Crystals of space group Pmm2 that contain copper compared by density of states near the Fermi level, formation energy and mean nearest-neighbour distance

Values: density of states near the Fermi level, formation energy and mean nearest-neighbour distance of 16 crystals of space group Pmm2 that contain copper, obtained from PBEsol calculations run in VASP. Unlike the other columns, the mean atomic mass is fixed by the formula.

| crystal | DOS within 0.2 eV of the Fermi level (states/eV per atom) | formation energy (eV/atom) | mean atomic mass (u) | mean nearest-neighbour distance (Å) |
|---|---|---|---|---|
| GaCuSn2O6 | 0.158 | -1.26 | 47 | 2.02 |
| Cu5AgSn2 | 0.249 | 0.00 | 83 | 2.64 |
| Al4Ni2CuIr | 0.288 | -0.63 | 60 | 2.49 |
| AlCu6Pb | 0.297 | 0.02 | 77 | 2.54 |
| InCuTeO | 0.308 | -0.43 | 80 | 2.24 |
| NiCu4Ag3 | 0.312 | 0.11 | 80 | 2.60 |
| CuAgPdSn | 0.326 | -0.18 | 99 | 2.70 |
| Cu7Pd | 0.327 | -0.02 | 69 | 2.51 |
| NiCu2Ag3Sn2 | 0.335 | 0.01 | 93 | 2.70 |
| CuAg5Bi2 | 0.363 | 0.09 | 128 | 2.80 |
| Al5NiCu2 | 0.384 | -0.17 | 40 | 2.52 |
| CuPd2Sn | 0.406 | -0.37 | 99 | 2.71 |
| TiTaCu6 | 0.480 | -0.01 | 76 | 2.52 |
| In2Ni3Cu3 | 0.515 | -0.07 | 75 | 2.54 |
| Ni3Cu3Sb2 | 0.523 | -0.07 | 76 | 2.58 |
| HfTiCuBi3 | 0.707 | -0.09 | 153 | 2.88 |

- At the extremes of mean nearest-neighbour distance stand HfTiCuBi3 with 2.88 Å and GaCuSn2O6 with 2.02 Å.
- Where the mean atomic mass is higher, the mean nearest-neighbour distance tends to be larger too.
- Compare InCuTeO and In2Ni3Cu3: the mean atomic mass is 80 u against 75 u, so higher for InCuTeO, but the mean nearest-neighbour distance of InCuTeO, 2.24 Å, is smaller than the 2.54 Å of In2Ni3Cu3.